This log entry collects the maximum zone-centre phonon frequency without LO shift, mean nearest-neighbour distance, density and formation energy of 7 crystals of space group Pmm2 that contain antimony, calculated at the PET-OMAD-S level in UPET.

```
crystal       max. phonon at Γ, no LO shift (cm⁻¹)  mean nearest-neighbour distance (Å)  density (g/cm³)  formation energy (eV/atom)
Al3Ag3AuSb                                     253                                2.692             8.31                     −0.0394
AlIn3Sb3N                                      350                                2.543             5.70                      0.1163
In8SbAs6P                                      296                                2.624             5.52                     −0.1734
Ga8SbAs6P                                      335                                2.437             5.23                     −0.2864
Al2In4Sb3As3                                   325                                2.631             5.20                     −0.1547
Al8SbAs6P                                      393                                2.447             3.65                     −0.3947
Sr3SbP                                         230                                3.063             3.47                     −0.8634
```

Of all entries, AlIn3Sb3N comes out with the highest formation energy (0.1163 eV/atom) and Sr3SbP with the lowest formation energy (−0.8634 eV/atom). There is a general tendency for a higher density to come with a higher formation energy.

Not every pair follows the tendency. The density of Al3Ag3AuSb is higher than that of AlIn3Sb3N (8.31 g/cm³ versus 5.70 g/cm³), while its formation energy of −0.0394 eV/atom is lower than the 0.1163 eV/atom of AlIn3Sb3N. Those that contain phosphorus, 4 in number, average a formation energy of −0.4295 eV/atom. For the other crystals the mean is −0.0259 eV/atom.